**Calculated gap between filled and empty levels and change in volume per atom of magnesium-doped crystals that contain selenium**

Using the unnamed code with r2SCAN, we calculated the gap between filled and empty levels and change in volume per atom of 10 magnesium-doped crystals that contain selenium. The results are tabulated here.

```
crystal	crystal structure	defect	gap between filled and empty levels (eV)	change in volume (%)
PbSe	rock salt	Mg-doped, cell of 32 atoms	0.651	-1.685
InCuSe2	I-42d	Mg-doped, cell of 32 atoms	0.000	-0.785
Cd6Se5S	R3	Mg-doped, cell of 24 atoms	1.319	-0.760
Cu2ZnSnSe4	I-42m	Mg-doped, cell of 40 atoms	0.000	-0.668
CdSe	zinc blende	Mg-doped, cell of 32 atoms	1.163	-0.581
Zn3Cd2Se4S	R3m	Mg-doped, cell of 40 atoms	1.388	-0.533
Zn2Cd2SeS3	R3m	Mg-doped, cell of 48 atoms	1.069	-0.497
Cd2TeSe	P3m1	Mg-doped, cell of 32 atoms	0.745	-0.361
Ga2Ag2TeSe3	Fmm2	Mg-doped, cell of 32 atoms	0.000	0.548
InAgSe2	I-42d	Mg-doped, cell of 32 atoms	0.000	0.842
```

Across the set, change in volume per atom spans -1.685 % (Mg-doped PbSe) to 0.842 % (Mg-doped InAgSe2). We see no systematic dependence of change in volume per atom on gap between filled and empty levels here.